### Crystals of space group Cm that contain carbon: formation energy, mean nearest-neighbour distance and density

Using PBEsol as implemented in GPAW 26.7.0, the formation energy, mean nearest-neighbour distance and density of 12 crystals of space group Cm that contain carbon were calculated. The results are shown below. The mean atomic mass is taken from the formula of each crystal, not from the calculations.

```
crystal,mean atomic mass (u),formation energy (eV/atom),mean nearest-neighbour distance (Å),density (g/cm³)
Ti3Ta4C7,68.0,-0.8235,2.1688,10.7
Ta2W4CN5,98.3,-0.6059,2.1783,15.8
WMo2C3,68.6,-0.2319,2.1795,11.2
Ta3Al3C5,62.2,-0.1278,2.0856,9.2
HfSiC2,57.6,-0.0264,1.9712,7.3
ZrSiC2,35.8,-0.0052,1.9750,4.5
Si2Ge3SnC6,38.7,0.2881,1.9348,5.3
TaSi4Ge4C,59.6,0.3315,2.2025,5.2
Si4Ge2Sn3C5,48.1,0.3784,2.0384,5.3
GeSn6C,99.6,0.3809,2.4369,6.0
SiGe4SnC6,42.4,0.3877,1.9602,5.7
Si4Ge2Pb3C5,67.1,0.5082,2.0679,6.7
```

The density ranges from 4.5 g/cm³ for ZrSiC2 to 15.8 g/cm³ for Ta2W4CN5. Where the density is higher, the mean atomic mass is mostly higher as well. Ti3Ta4C7 goes against this trend. Its density is higher than that of GeSn6C, 10.7 g/cm³ against 6.0 g/cm³. Yet its mean atomic mass is lower, 68.0 u against 99.6 u. Density is the mean atomic mass divided by the volume per atom. For GeSn6C the volume per atom is 27.636 Å³, and for Ti3Ta4C7 it is 10.561 Å³. The extra room taken by each atom of GeSn6C makes it the less dense crystal even though its atoms are heavier. Among the 7 crystals that contain silicon, the density averages 5.7 g/cm³, while the others average 10.6 g/cm³.